# Mean nearest-neighbour distance and electron affinity computed for a set of sheets that contain oxygen

The mean nearest-neighbour distance and electron affinity given here for 13 sheets that contain oxygen are results of optB88-vdW calculations run in CP2K 2026.2.

```json
[
  {"crystal": "Bi4BrCl3O4", "form": "single layer", "mean nearest-neighbour distance (Å)": 2.621, "electron affinity (eV)": 5.4},
  {"crystal": "PbO2", "form": "single layer", "mean nearest-neighbour distance (Å)": 2.256, "electron affinity (eV)": 7.5},
  {"crystal": "SnO2", "form": "single layer", "mean nearest-neighbour distance (Å)": 2.135, "electron affinity (eV)": 6.5},
  {"crystal": "ZrO2", "form": "single layer", "mean nearest-neighbour distance (Å)": 2.129, "electron affinity (eV)": 3.7},
  {"crystal": "HfSnO3", "form": "single layer", "mean nearest-neighbour distance (Å)": 2.099, "electron affinity (eV)": 1.9},
  {"crystal": "WMoBr4O4", "form": "2 layers", "mean nearest-neighbour distance (Å)": 2.063, "electron affinity (eV)": 6.2},
  {"crystal": "PtO2", "form": "single layer", "mean nearest-neighbour distance (Å)": 2.057, "electron affinity (eV)": 5.8},
  {"crystal": "MoO2", "form": "single layer", "mean nearest-neighbour distance (Å)": 2.047, "electron affinity (eV)": 6.3},
  {"crystal": "HfGeO3", "form": "single layer", "mean nearest-neighbour distance (Å)": 2.043, "electron affinity (eV)": 2.6},
  {"crystal": "WMoO4", "form": "single layer", "mean nearest-neighbour distance (Å)": 2.029, "electron affinity (eV)": 5.8},
  {"crystal": "Ti2CO2", "form": "3 layers", "mean nearest-neighbour distance (Å)": 1.882, "electron affinity (eV)": 6.0},
  {"crystal": "Nb2O5", "form": "single layer", "mean nearest-neighbour distance (Å)": 1.850, "electron affinity (eV)": 6.9},
  {"crystal": "MoO3", "form": "2 layers", "mean nearest-neighbour distance (Å)": 1.775, "electron affinity (eV)": 7.0}
]
```

Within this table, the electron affinity cannot be read from the mean nearest-neighbour distance. Bi4BrCl3O4 has the largest mean nearest-neighbour distance in the set, 2.621 Å, while MoO3 has the smallest mean nearest-neighbour distance, 1.775 Å. HfGeO3 and WMoO4 have nearly the same mean nearest-neighbour distance (2.043 Å and 2.029 Å) but clearly different electron affinities (2.6 eV and 5.8 eV).